The table lists the distance to the site's neighbours and change in volume per atom of 16 point defects in crystals that contain oxygen, calculated with PET-OMat-S in UPET 0.3.1.

| crystal | crystal structure | defect | mean distance to neighbours (Å) | change in volume (%) |
|---|---|---|---|---|
| Sn2TiO4 | P4_2/mbc | Bi-doped, cell of 28 atoms | 2.3261 | 7.284 |
| TiO2 | I4_1/amd | 25% Nb, −1% biaxial strain in the (001) plane | 2.0086 | 4.465 |
| La3Si2N3O4 | Immm | 12.5% F | 2.6769 | 1.664 |
| TaVO5 | Pnma | Mo-doped, cell of 28 atoms | 1.7709 | 1.388 |
| Ta2O5 | Cmmm | 12.5% Sn | 2.0704 | 1.012 |
| Si3SnO8 | P2/m | 6.25% N | 1.9618 | 0.895 |
| MgZn3O4 | Pmc2_1 | 12.5% N | 2.0124 | 0.774 |
| YNbO4 | C2/c | 6.25% N | 1.9716 | 0.548 |
| CeO2 | fluorite | Gd-doped, cell of 24 atoms | 2.3995 | 0.311 |
| SrTiO3 | I4/mcm | K-doped, cell of 40 atoms | 2.8422 | 0.278 |
| CaZrTa2O8 | C2 | Nb-doped, cell of 24 atoms | 1.9251 | 0.179 |
| GaInO3 | R32 | Mo-doped, cell of 40 atoms | 2.1682 | -0.190 |
| Fe3PO7 | R3m | 14.3% F | 2.1073 | -0.352 |
| CuO | zinc blende | 12.5% N | 1.8517 | -1.065 |
| VAg3O4 | C2/c | Mg-doped, cell of 32 atoms | 2.0554 | -1.349 |
| SiO2 | P4_12_12 | 25% B | 1.4618 | -10.261 |

K-doped SrTiO3 has the largest distance to the site's neighbours in the table (2.8422 Å), and SiO2 with 25% B has the smallest distance to the site's neighbours (1.4618 Å). Change in volume per atom and distance to the site's neighbours show no systematic correlation here.